### Mean nearest-neighbour distance and density for a set of crystals of space group Pm-3n

For 11 crystals of space group Pm-3n, the mean nearest-neighbour distance and density were calculated with r2SCAN, using GPAW, and are given in the following table. Unlike the other columns, the mean atomic mass is obtained from the formula and not from calculation.

```
crystal  mean nearest-neighbour distance (Å)  density (g/cm³)  mean atomic mass (u)
Ta                                      2.73           16.182                   181
Ta3Ge                                   2.65           14.947                   154
Nb3Pb                                   2.75           10.536                   121
Nb3Pt                                   2.66           11.374                   118
Nb3In                                   2.73            8.750                    98
Nb3Ge                                   2.65            8.572                    88
Nb3Ga                                   2.66            8.408                    87
Nb3Si                                   2.62            7.695                    77
Nb3Al                                   2.67            7.288                    76
V3Co                                    2.39            7.068                    53
Cr3Si                                   2.31            6.766                    46
```

The mean nearest-neighbour distance ranges from 2.31 Å for Cr3Si to 2.75 Å for Nb3Pb. Crystals with a larger mean nearest-neighbour distance tend to have a higher mean atomic mass as well.

An exception is Nb3Al compared with Ta3Ge. Although Nb3Al has the larger mean nearest-neighbour distance, 2.67 Å against 2.65 Å, its mean atomic mass of 76 u is lower than the 154 u of Ta3Ge. The mean nearest-neighbour distance in the series Nb3Al 2.67 Å, Nb3Ga 2.66 Å, Nb3In 2.73 Å, whose members differ only by one element descending its group, does not vary monotonically.